Listed here are 9 crystals of space group P3m1 with their mean nearest-neighbour distance, band gap, effective hole mass and effective electron mass, calculated at the PBEsol level using the unnamed plane-wave code.

```
crystal     mean nearest-neighbour distance (Å)  band gap (eV)  hole mass (mₑ)  electron mass (mₑ)
Si5SnC6                                    1.90          0.639            0.60               0.409
Be2CdHgS4                                  2.23          0.881            0.54               0.194
MgCdS2                                     2.47          1.900            0.51               0.189
ScAl2Ga3P6                                 2.38          1.047            0.40               0.697
KLuZnH6                                    1.90          0.867            0.37               0.388
ScIn3N4                                    2.13          0.575            0.31               0.109
Al3AsP2                                    2.38          1.229            0.31               0.317
ZnCd7Te8                                   2.75          0.718            0.17               0.062
AlIn5AsP5                                  2.51          0.458            0.14               0.053
```

Among these crystals, the effective electron mass reaches its maximum of 0.697 mₑ for ScAl2Ga3P6 and its minimum of 0.053 mₑ for AlIn5AsP5. As a tendency, the effective electron mass and the effective hole mass rise together: the crystals whose effective electron mass is larger are mostly those whose effective hole mass is larger. Compared with Be2CdHgS4, ScAl2Ga3P6 has a larger effective electron mass, 0.697 mₑ against 0.194 mₑ. Its effective hole mass, however, is smaller: 0.40 mₑ for ScAl2Ga3P6 and 0.54 mₑ for Be2CdHgS4. Taking the 3 crystals that contain cadmium as a group, I obtain a mean effective electron mass of 0.148 mₑ, against 0.329 mₑ for all other entries. Whether each of these crystals can actually be made is not shown by such calculations. Some are known only on paper.